Maximum zone-centre phonon frequency without LO shift and lattice parameter a of crystals with the rock-salt structure

The table lists the maximum zone-centre phonon frequency without LO shift and lattice parameter a of 6 crystals with the rock-salt structure, calculated with r2SCAN+D4 in the unnamed plane-wave code. Mean atomic mass comes from the formula alone, not from the calculations.

| crystal | max. phonon at Γ, no LO shift (cm⁻¹) | a (Å) | mean atomic mass (u) |
|---|---|---|---|
| CaO | 287.4 | 4.78 | 28 |
| KCl | 148.7 | 6.27 | 37 |
| SrO | 217.0 | 5.15 | 52 |
| RbCl | 120.7 | 6.59 | 60 |
| AgCl | 122.5 | 5.51 | 72 |
| CsCl | 103.4 | 6.98 | 84 |

As a rule, a higher maximum zone-centre phonon frequency without LO shift goes with a smaller lattice parameter a, though not in every case. Compare KCl with AgCl: maximum zone-centre phonon frequency without LO shift 148.7 cm⁻¹ against 122.5 cm⁻¹, lattice parameter a 6.27 Å against 5.51 Å. The maximum zone-centre phonon frequency without LO shift of KCl is higher, yet its lattice parameter a is larger.